# Maximum lasting d-shell moment and maximum instantaneous d-shell moment in crystals of three elements

This table covers 13 crystals of three elements. It gives their maximum lasting d-shell moment and maximum instantaneous d-shell moment, calculated with PBEsol+DMFT. The program was w2dynamics. The atomic positions and cells were relaxed with rVV10 before this step. The calculations assume a paramagnet at 600 K. The mean atomic mass is taken directly from the formula.

```
crystal	max. lasting moment of a d shell (μB)	max. instantaneous moment of a d shell (μB)	mean atomic mass (u)
Ti3Te5Se (R3)	0.107	1.53	95.62
NbPt2S6 (C2/m)	0.481	1.69	75.05
CrCu2S4 (P-42m)	0.065	1.86	43.90
HfVS4 (P-3m1)	0.887	1.91	59.61
ZrVS4 (P-3m1)	0.926	1.92	45.07
VSnS4 (P-3m1)	0.955	1.92	49.65
CrCo2S4 (P-42m)	0.665	1.94	42.59
HfVSe4 (P-3m1)	1.098	2.04	90.89
Pt2MoS6 (C2/m)	1.530	2.22	75.39
ZnCoTe2 (P-4m2)	2.821	2.86	94.88
ZnCoSe2 (P-4m2)	2.827	2.87	70.56
VCrTe4 (P-3m1)	3.188	3.44	102.22
MnGa2S4 (P-3m1)	4.526	4.57	46.09
```

There is a positive tendency. Where the maximum lasting d-shell moment is larger, the maximum instantaneous d-shell moment is mostly larger too. Compare ZrVS4 and CrCo2S4. The maximum lasting d-shell moment of ZrVS4 is larger: 0.926 μB against 0.665 μB. But its maximum instantaneous d-shell moment is smaller: 1.92 μB against 1.94 μB. The maximum instantaneous d-shell moment ranges from 1.53 μB for Ti3Te5Se to 4.57 μB for MnGa2S4.